**Surface energy and mean nearest-neighbour distance computed for a set of films that contain nickel**

Using PET-OMat-S in UPET, we computed the surface energy and mean nearest-neighbour distance of 9 films that contain nickel. The table summarizes these results.

```
crystal          crystal structure    film  surface energy (J/m²)  mean nearest-neighbour distance (Å)
InNiAuSn(11-20)               P3m1   8.3 Å                   0.78                                 2.59
ZnNiSn2(10-10)               P-3m1  10.8 Å                   0.73                                 2.56
NiSb(10-10)              NiAs type   3.4 Å                   0.82                                 2.55
Al5Ni2(11-20)                 R-3m   4.3 Å                   1.33                                 2.49
NiPtGe2(100)                Pmn2_1   3.6 Å                   0.81                                 2.47
Fe3Ni2(100)                   C2/m   5.8 Å                   2.20                                 2.36
AlNi(001)                    P2_13   4.6 Å                   1.79                                 2.36
NiRuSiGe(001)                 P2_1   4.7 Å                   1.49                                 2.32
CoNi3B2(110)                  Fmm2   5.4 Å                   2.41                                 2.03
```

We observe an inverse trend between the mean nearest-neighbour distance and the surface energy. Exceptions may occur. Fe3Ni2(100) and NiRuSiGe(001) form an exception. Fe3Ni2(100) leads in mean nearest-neighbour distance, with 2.36 Å against 2.32 Å. Its surface energy is higher nonetheless, with 2.20 J/m² against 1.49 J/m². At 2.59 Å, InNiAuSn(11-20) shows the largest mean nearest-neighbour distance of the set. CoNi3B2(110) shows the smallest, with 2.03 Å.